**Calculated ionisation energy, band gap and electron affinity of films that contain lead**

Below are calculated ionisation energy, band gap and electron affinity for 10 films that contain lead. The values come from PBE calculations run in VASP. The structures used here come from an earlier relaxation with PBEsol.

| crystal | crystal structure | film | ionisation energy (eV) | band gap (eV) | electron affinity (eV) |
|---|---|---|---|---|---|
| SiGe2Pb(11-20) | R3m | 4.2 Å | 4.6 | 0.31 | 4.340 |
| Cd2Pb3Te5(100) | C2/m | 12.8 Å | 4.8 | 0.69 | 4.129 |
| Pb4SeS3(10-10) | R-3m | 6.1 Å | 4.5 | 0.43 | 4.116 |
| SnPb4TeSe4(11-20) | R3m | 6.5 Å | 4.4 | 0.44 | 3.967 |
| Pb3Te2Se(10-10) | P-3m1 | 15.5 Å | 4.5 | 0.56 | 3.945 |
| CdPbTe2(11-20) | R-3m | 4.4 Å | 4.8 | 1.04 | 3.804 |
| SnPb2TeSe2(010) | Imm2 | 9.3 Å | 4.2 | 0.45 | 3.737 |
| SnPbTeS(11-20) | R3m | 8.6 Å | 4.5 | 0.86 | 3.611 |
| Pb3SeS2(11-20) | P-3m1 | 8.4 Å | 4.6 | 1.23 | 3.338 |
| PbF2(001) | P2_12_12_1 | 16.1 Å | 6.4 | 4.15 | 2.271 |

Of all entries, the band gap is largest for PbF2(001), at 4.15 eV, and smallest for SiGe2Pb(11-20), at 0.31 eV. A larger electron affinity mostly goes with a smaller band gap. Compare Cd2Pb3Te5(100) and SnPb4TeSe4(11-20): electron affinity 4.129 eV and 3.967 eV, band gap 0.69 eV and 0.44 eV. Despite the larger electron affinity, Cd2Pb3Te5(100) has the larger band gap.